Calculated density, volume per atom and minimum direct gap of crystals with the cubic perovskite structure

Listed: density, volume per atom and minimum direct gap of 10 crystals with the cubic perovskite structure. All values were calculated with PBE in VASP.

| crystal | density (g/cm³) | volume per atom (Å³) | minimum direct gap (eV) |
|---|---|---|---|
| KCaCl3 | 1.956 | 31.492 | 5.03 |
| NaMgF3 | 2.822 | 12.274 | 6.38 |
| RbSnCl3 | 2.947 | 34.994 | 0.94 |
| RbPbBr3 | 4.136 | 42.750 | 1.76 |
| CsSnI3 | 4.192 | 50.096 | 0.50 |
| YScO3 | 4.655 | 12.973 | 2.36 |
| BaHfS3 | 5.462 | 25.050 | 1.11 |
| LaScO3 | 5.687 | 13.540 | 2.82 |
| LuYO3 | 7.092 | 14.604 | 1.84 |
| LaLuO3 | 7.978 | 15.063 | 2.37 |

As a rule, the volume per atom falls as the minimum direct gap rises in this table. Against the tendency, the volume per atom of KCaCl3 is larger than that of YScO3 (31.492 Å³ against 12.973 Å³), although KCaCl3 has the larger minimum direct gap (5.03 eV against 2.36 eV). The volume per atom ranges from 12.274 Å³ for NaMgF3 to 50.096 Å³ for CsSnI3. Split by whether they contain oxygen, the crystals give mean volumes per atom of 14.045 Å³ (4 crystals) and 32.776 Å³ (the rest).

It is expected that PBE gives slightly larger volumes than measured and hence slightly low densities.